Listed below are 8 crystals of space group Pm that contain sulfur with their effective hole mass, mean nearest-neighbour distance and formation energy, as obtained from PBE calculations in VASP. Unlike the other quantities, the mean atomic mass requires no calculation beyond the formula.

\begin{tabular}{lrrrr}
\hline
crystal & hole mass (mₑ) & mean nearest-neighbour distance (Å) & formation energy (eV/atom) & mean atomic mass (u) \\
\hline
Ba7SrZn4S12 & 0.67 & 2.64 & -1.6571 & 70.6 \\
KNaH2S2 & 1.05 & 1.86 & -0.7087 & 21.4 \\
BaZn4Pb7S12 & 0.37 & 2.54 & -0.7000 & 93.1 \\
ZnCdSeS & 0.24 & 2.46 & -0.6664 & 72.2 \\
Mn2ZnCdS4 & 0.36 & 2.41 & -0.6150 & 52.0 \\
Cd3PbSe2S2 & 0.89 & 2.63 & -0.5515 & 95.8 \\
Zn2Pb2Se3S & 0.34 & 2.62 & -0.4712 & 101.8 \\
CdHg3Sb4S8Cl4 & 1.55 & 2.55 & -0.3989 & 80.0 \\
\hline
\end{tabular}

The largest effective hole mass in the table belongs to CdHg3Sb4S8Cl4 (1.55 mₑ), the smallest effective hole mass to ZnCdSeS (0.24 mₑ). The data give no consistent trend of effective hole mass with mean atomic mass. Mean effective hole mass: 0.40 mₑ for the 5 crystals that contain zinc, 1.16 mₑ for the rest.